## Computed density of states near the Fermi level and mean nearest-neighbour distance of crystals of space group R3m

The table lists 13 crystals of space group R3m together with their density of states near the Fermi level and mean nearest-neighbour distance. All values were calculated with LDA in GPAW 26.7.0.

| crystal | DOS within 0.2 eV of the Fermi level (states/eV per atom) | mean nearest-neighbour distance (Å) |
|---|---|---|
| BeGeBi2 | 0.161 | 2.55 |
| LiAlPBr | 0.321 | 2.34 |
| HfWSiC | 0.428 | 2.26 |
| BeGeAs2 | 0.060 | 2.28 |
| ZrHfC | 0.476 | 2.24 |
| Li2Zn2InSb | 0.278 | 2.67 |
| HfTiC | 0.545 | 2.14 |
| LaB3C3 | 0.221 | 1.67 |
| HfMoC | 0.635 | 2.13 |
| TaSe2 | 0.782 | 2.57 |
| GePbBi2 | 0.572 | 3.00 |
| ZrAs | 0.264 | 2.66 |
| TaTe2 | 0.862 | 2.75 |

For the density of states near the Fermi level, the two ends of the range are TaTe2 and BeGeAs2. TaTe2 sits at the top with 0.862 states/eV per atom, and BeGeAs2 sits at the bottom with 0.060 states/eV per atom. Put the mean nearest-neighbour distance column next to the density of states near the Fermi level column and no pattern appears. In this set there is no clear link between them. Calculations of this kind do not show whether all of these crystals can be made. Some of them exist only on paper.